For 6 point defects in crystals that contain gold, the table gives the distance to the site's neighbours and maximum gap near the Fermi level as calculated with PBE in the unnamed code.

\begin{tabular}{lrrrr}
\hline
crystal & crystal structure & defect & mean distance to neighbours (Å) & max. gap near the Fermi level (eV) \\
\hline
AuBr & Fddd & 6.25\% S, +2\% biaxial strain in the (110) plane & 2.24 & 1.63 \\
NbAu3Se3S & R3m & Ta-doped, cell of 32 atoms & 2.47 & 0.40 \\
AuPS4 & I-4 & Hg-doped, cell of 24 atoms & 2.59 & 0.88 \\
LiAuO & I4/mmm & 8.33\% Pb & 2.64 & 0.68 \\
LiAuTe & Fddd & Mg-doped, cell of 24 atoms & 2.72 & 0.37 \\
ScAuSn & half-Heusler & Hf-doped, cell of 24 atoms & 2.80 & 0.20 \\
\hline
\end{tabular}

AuBr with 6.25% S tops the table in maximum gap near the Fermi level with 1.63 eV, while Hf-doped ScAuSn is at the bottom with 0.20 eV. In most cases, a crystal with a larger maximum gap near the Fermi level has a smaller distance to the site's neighbours. Hg-doped AuPS4 and Ta-doped NbAu3Se3S are an exception. With 0.88 eV against 0.40 eV, Hg-doped AuPS4 has the larger maximum gap near the Fermi level, yet its distance to the site's neighbours of 2.59 Å is larger than the 2.47 Å of Ta-doped NbAu3Se3S.